### Band gap and mean nearest-neighbour distance of crystals that contain calcium

Here are 10 crystals that contain calcium with their band gap and mean nearest-neighbour distance. The values come from r2SCAN calculations run in VASP.

```
crystal     structure  band gap (eV)  mean nearest-neighbour distance (Å)
Ca3CdO4          Cmmm            3.2                                2.380
SrCa2S3         P-3m1            2.8                                2.892
Ca2SbPO6        Fm-3m            2.3                                1.971
Ca2AsI           P3m1            2.3                                2.976
Ca2Ni2O5       P4/mmm            0.0                                2.003
CaZnGeSb2       P-6m2            0.0                                2.794
CaSiGe            R3m            0.0                                2.680
CaCd        CsCl type            0.0                                3.313
CaFeAsF        P4/nmm            0.0                                2.318
Ca3Ag3AsP2      P-62c            0.0                                2.772
```

CaCd has the largest mean nearest-neighbour distance in the table at 3.313 Å, and Ca2SbPO6 the smallest at 1.971 Å. Band gap and mean nearest-neighbour distance don't follow each other in any obvious way here.